Computed electron affinity, band gap and ionisation energy for a set of films with (0001) faces that contain tin

For 11 films with (0001) faces that contain tin we collect here the electron affinity, band gap and ionisation energy, obtained from calculations with PBE in Quantum ESPRESSO 7.5.

| crystal | crystal structure | film | electron affinity (eV) | band gap (eV) | ionisation energy (eV) |
|---|---|---|---|---|---|
| MgZnSn2O6(0001) | – | 10 Å, Zn at the surface | 4.43 | 2.5 | 6.9 |
| SnO2(0001) | P3_221 | 6.4 Å | 6.60 | 1.4 | 8.0 |
| ZnSnO3(0001) | R-3 | 19.1 Å | 5.26 | 1.6 | 6.9 |
| GeSn(0001) | R-3m | 21.5 Å, H-capped | 4.62 | 0.0 | 4.6 |
| CaMgSn2O6(0001) | – | 10 Å, Ca at the surface | 1.07 | 2.6 | 3.6 |
| MgCdSn2O6(0001) | – | 10 Å, Cd at the surface | 3.70 | 2.1 | 5.8 |
| Sn3N4(0001) | P6_3/m | 6.9 Å | 5.55 | 0.3 | 5.8 |
| MgSnO3(0001) | – | 10 Å, Mg at the surface | 3.22 | 2.9 | 6.1 |
| Mg2TiSnO6(0001) | – | 9 Å, Sn at the surface | 3.64 | 2.1 | 5.7 |
| Sn(0001) | P6_3/mmc | 7.7 Å, H-capped | 4.64 | 0.2 | 4.7 |
| SiSn(0001) | P-6m2 | 7.0 Å, H-capped | 4.15 | 0.4 | 4.6 |

- There is a general tendency for the band gap to be smaller where the electron affinity is larger.
- A counterexample is provided by SnO2(0001) and GeSn(0001). With an electron affinity of 6.60 eV, SnO2(0001) lies above GeSn(0001) at 4.62 eV, but its band gap, at 1.4 eV, is larger than the 0.0 eV found for GeSn(0001).
- The 5 crystals that contain magnesium have a mean electron affinity of 3.21 eV, the others one of 5.14 eV.
- The electron affinity spans a range from 1.07 eV for CaMgSn2O6(0001) to 6.60 eV for SnO2(0001).